This table covers 8 crystals that contain tin. For each it gives mean nearest-neighbour distance and formation energy, as calculated with PBE using GPAW.

| crystal | structure | mean nearest-neighbour distance (Å) | formation energy (eV/atom) |
|---|---|---|---|
| Ba3Sr3Sn2S2 | P-4m2 | 3.136 | −1.0325 |
| SrSnS3 | P6_3/mmc | 2.730 | −0.8972 |
| Sc2ZnSn | P4/mmm | 2.963 | −0.4549 |
| SrGa2Sn2 | Imm2 | 2.905 | −0.2811 |
| GeSnTeSe | P1 | 2.754 | −0.2314 |
| ScMn6Ge2Sn4 | P6/mmm | 2.621 | −0.2122 |
| SnS | zinc blende | 2.821 | −0.1760 |
| SiSn2C | P3m1 | 2.328 | 0.6792 |

- Of these crystals, Ba3Sr3Sn2S2 has the largest mean nearest-neighbour distance, at 3.136 Å. SiSn2C has the smallest mean nearest-neighbour distance, at 2.328 Å.
- Where the mean nearest-neighbour distance is larger, the formation energy is mostly lower.
- SrGa2Sn2 and SrSnS3 go against this. The mean nearest-neighbour distance of SrGa2Sn2 is larger, 2.905 Å against 2.730 Å. Yet its formation energy is higher, −0.2811 eV/atom against −0.8972 eV/atom.